Computed band gaps of crystals that contain zinc

Tabulated are calculated band gaps (HSE06@PBE, GPAW 26.7.0) for 14 crystals that contain zinc. The calculations use structures previously relaxed with PBE. The mean atomic mass is not a calculated result but follows from the formula.

```
crystal            band gap (eV)  mean atomic mass (u)
Zn2TeS (P3m1)                1.0                  72.6
HfZnP2 (R3m)                 1.2                  76.5
ZnCd3TeSe3 (R3m)             1.3                  95.9
MgZn3Cd2O6 (P3m1)            1.4                  45.1
ZnCd3Se2S2 (Pmm2)            1.6                  78.1
MgZnCd2Te4 (I-4)             1.8                 103.1
Cs2ZnSnBr6 (I4/m)            1.8                  92.9
Zn6TeSO4 (Cm)                1.9                  51.3
CdZnS2 (Pmn2_1)              2.4                  60.5
Mg2ZnSi3N6 (Cm)              2.6                  23.5
MgZn4O5 (Cm)                 2.8                  36.6
Mg3Zn5O8 (Cm)                3.4                  33.0
Mg3ZnO4 (P4/mmm)             4.3                  25.3
Mg4ZnO5 (I4/m)               5.0                  24.3
```

Mean atomic mass and band gap tend to move in opposite directions across the table. An exception is MgZnCd2Te4: its mean atomic mass is higher than that of Zn2TeS (103.1 u against 72.6 u), yet its band gap is larger (1.8 eV against 1.0 eV). The band gap ranges from 1.0 eV for Zn2TeS to 5.0 eV for Mg4ZnO5. A mean band gap of 3.0 eV holds for the 7 crystals that contain magnesium, compared with 1.6 eV for the others.

Calculations of this kind cannot confirm that every crystal here can be made. Some exist only on paper.